## Crystals of space group P3m1: elastic constant C13, elastic constant C12, volume per atom and minimum optical phonon frequency

The values of elastic constant C13, elastic constant C12, volume per atom and minimum optical phonon frequency in this table are calculated, not measured. They come from PET-OMAD-S runs in UPET 0.3.1 for 14 crystals of space group P3m1.

```
crystal     C13 (GPa)  C12 (GPa)  volume per atom (Å³)  min. optical phonon at Γ (cm⁻¹)
Hf2TiC2N          137     121.07                11.239                              117
ZrNb3Mo2N6        186     185.02                10.582                               90
CdGeN2             89      83.16                13.373                               84
TaWCO             225     176.31                12.464                               73
ScAl3Ga2N6        104     125.34                11.368                               70
ScIn2N3            88     104.05                15.049                               69
PdPtSbAs          111     109.11                18.961                               67
Nb6WP5C2          152     122.35                14.064                               62
Ga6PN5             82     111.02                12.567                               61
TiTa2MoC2         131     108.07                12.997                               51
CdAu3Pb            68      98.05                21.455                               45
Pb4TeSe2S          13      42.79                35.998                               24
AlIn2BiP2          39      44.91                26.940                               23
MgCd5Se3S3         40      47.48                26.055                               22
```

Crystals with a higher elastic constant C13 mostly have a higher elastic constant C12 as well. The tendency has exceptions. Compare Hf2TiC2N with ScAl3Ga2N6. The elastic constant C13 of Hf2TiC2N is higher, at 137 GPa versus 104 GPa. Its elastic constant C12, at 121.07 GPa versus 125.34 GPa, is lower all the same.

The highest elastic constant C12 here is 185.02 GPa, for ZrNb3Mo2N6. The lowest is 42.79 GPa, for Pb4TeSe2S. Averaged over the 3 crystals that contain cadmium, the elastic constant C12 is 76.23 GPa. Averaged over all others, it is 113.64 GPa.

Some of these crystals exist only on paper. The calculations do not tell which of them can be made.